### Computed lattice parameter a, band gap and density for crystals of space group P6_3/mmc that contain nitrogen

For 7 crystals of space group P6_3/mmc that contain nitrogen, the table gives the lattice parameter a, band gap and density as AM05 calculations in VASP yield them. We derive the mean atomic mass from the formula rather than from the calculations.

```
crystal,a (Å),band gap (eV),density (g/cm³),mean atomic mass (u)
MgWN2,2.9013,1.0,10.2,59.04
MgMoN2,2.8955,0.7,6.5,37.07
TiN,3.4737,0.0,4.7,30.94
GaN,3.2963,1.5,6.2,41.87
Ti2AlN,2.9615,0.0,4.4,34.18
AlN,3.3018,3.4,3.5,20.49
MgVN2,2.8480,0.0,4.8,25.82
```

- The density and the mean atomic mass mostly rise together in this table.
- One exception involves MgVN2 and Ti2AlN. Although MgVN2 has the higher density, with 4.8 g/cm³ against 4.4 g/cm³, its mean atomic mass of 25.82 u is lower than that of Ti2AlN, 34.18 u.
- Although its atoms are heavier, Ti2AlN is less dense than MgVN2. The reason is the volume per atom, which is 12.857 Å³ for Ti2AlN and 8.961 Å³ for MgVN2.
- MgWN2 has the highest density in the table, 10.2 g/cm³, and AlN the lowest, 3.5 g/cm³.